Scope: 15 crystals of space group P3m1 that contain iodine. Quantities: elastic constant C13, density, shear modulus and elastic constant C12. All were calculated with PBE+D3(BJ) in VASP 6.6.1.

| crystal | C13 (GPa) | density (g/cm³) | shear modulus (GPa) | C12 (GPa) |
|---|---|---|---|---|
| Sc2Te2ICl | 10.9 | 4.75 | 15.46 | 16.99 |
| ZrHf3P4I4 | 7.8 | 6.66 | 24.44 | 21.76 |
| Pb2I3Br | 9.4 | 6.02 | 6.49 | 10.89 |
| IrAsI | 39.5 | 9.82 | 28.88 | 56.13 |
| Sr2I3Br | 8.8 | 4.15 | 6.21 | 9.76 |
| Be2AsI | 4.7 | 4.34 | 23.15 | 42.79 |
| Zn2PI | 7.9 | 4.75 | 13.71 | 38.95 |
| Mg2IBr3 | 6.9 | 4.09 | 11.77 | 16.24 |
| Ag4I3Cl | 12.1 | 6.00 | 5.83 | 23.10 |
| ZrPI | 7.9 | 5.24 | 24.13 | 20.61 |
| Zr3HfP4I4 | 7.9 | 5.71 | 24.11 | 21.03 |
| Be2SbI | -0.1 | 4.60 | 21.43 | 39.68 |
| Be2PI | 4.5 | 3.72 | 25.68 | 43.44 |
| Bi2Te2ICl | 13.8 | 6.65 | 12.32 | 17.69 |
| HfAsI | 8.9 | 7.72 | 23.77 | 19.76 |

The trend is positive. Crystals whose density is higher usually show a higher elastic constant C13. ZrHf3P4I4 and Sc2Te2ICl do not fit. With 6.66 g/cm³ against 4.75 g/cm³, ZrHf3P4I4 has the higher density. Its elastic constant C13, 7.8 GPa, is nonetheless lower than that of Sc2Te2ICl, 10.9 GPa.